**Calculated maximum gap near the Fermi level, outward shift of the neighbours and maximum shift of a host atom for point defects in crystals that contain beryllium**

The table below lists maximum gap near the Fermi level, outward shift of the neighbours and maximum shift of a host atom for 10 point defects in crystals that contain beryllium, all calculated with PBEsol in the unnamed plane-wave code.

| crystal | crystal structure | defect | max. gap near the Fermi level (eV) | mean outward shift of neighbours (Å) | max. shift of a host atom (Å) |
|---|---|---|---|---|---|
| BeCd3Se2S2 | Cmm2 | Cd-on-Be antisite, cell of 32 atoms | 1.182 | 0.35 | 0.37 |
| Zn5Be2Se3S4 | R3m | Zn vacancy (site 4 of 5), cell of 55 atoms | 1.863 | −0.19 | 0.20 |
| BeO | P4_2/mnm | Be vacancy, cell of 31 atoms | 6.734 | 0.14 | 0.17 |
| BeSnAs2 | I-42d | Be vacancy, cell of 31 atoms | 0.320 | −0.16 | 0.16 |
| ZnBe2Cd3Te6 | P1 | Zn-on-Be antisite (site 2 of 2), cell of 36 atoms | 1.320 | 0.15 | 0.16 |
| Zn2BeTeSe2 | P3m1 | Zn vacancy (next to 4 Se), cell of 23 atoms | 1.582 | −0.12 | 0.15 |
| BeTe | wurtzite | Be vacancy, cell of 47 atoms | 1.973 | −0.08 | 0.10 |
| Zn3Be2SeS4 | R3m | Se-on-S antisite (site 2 of 4), cell of 40 atoms | 2.092 | 0.08 | 0.10 |
| Be4CdSe2S3 | R3m | Se-on-S antisite (site 1 of 3), cell of 40 atoms | 2.117 | 0.08 | 0.09 |
| KBe2BO3F2 | R32 | F vacancy, cell of 35 atoms | 4.663 | 0.08 | 0.08 |

In this table, outward shift of the neighbours and maximum gap near the Fermi level don't appear to be related in any clear way. For the Zn vacancy in Zn5Be2Se3S4 the outward shift of the neighbours is −0.19 Å, the smallest in the set, whereas the Cd-on-Be antisite in BeCd3Se2S2 reaches 0.35 Å, the largest. The 3 crystals that contain cadmium have a mean outward shift of the neighbours of 0.19 Å, the others one of −0.04 Å.